Density and mean nearest-neighbour distance for a set of crystals that contain silicon

For 12 crystals that contain silicon, the table gives density and mean nearest-neighbour distance. The values come from PBE calculations that I run in VASP. The mean atomic mass is not a calculated result. It follows from the formula alone.

| crystal | structure | density (g/cm³) | mean atomic mass (u) | mean nearest-neighbour distance (Å) |
|---|---|---|---|---|
| Y2Si2O7 | P2_1/m | 4.0 | 31 | 1.7390 |
| Si5SnC2 | Cm | 3.5 | 35 | 2.0527 |
| CoSi | P2_13 | 6.7 | 44 | 2.3160 |
| NiIr2RuSi8 | Cm | 7.1 | 64 | 2.3996 |
| TiTaPd2Si4 | Pm | 7.5 | 69 | 2.5028 |
| YbSi | Cmcm | 7.2 | 101 | 2.7509 |
| MgNi3Si | Pm-3m | 5.0 | 46 | 2.2912 |
| LaSiGe | P2/c | 5.8 | 80 | 2.6997 |
| Si4Ge | R-3m | 2.9 | 37 | 2.3751 |
| CoNi4Si10 | R-3m | 4.8 | 38 | 2.3275 |
| CoNi7Si4 | P-3m1 | 7.3 | 49 | 2.3342 |
| Si6GeC | Pm | 2.9 | 32 | 2.1610 |

YbSi has the largest mean nearest-neighbour distance in the table, 2.7509 Å, and Y2Si2O7 the smallest, 1.7390 Å. I see a tendency for the mean nearest-neighbour distance to be larger in crystals whose mean atomic mass is higher. Compare MgNi3Si with Si4Ge. The mean atomic mass is 46 u for MgNi3Si and 37 u for Si4Ge. The mean nearest-neighbour distance is 2.2912 Å and 2.3751 Å. So MgNi3Si has the higher mean atomic mass and yet the smaller mean nearest-neighbour distance.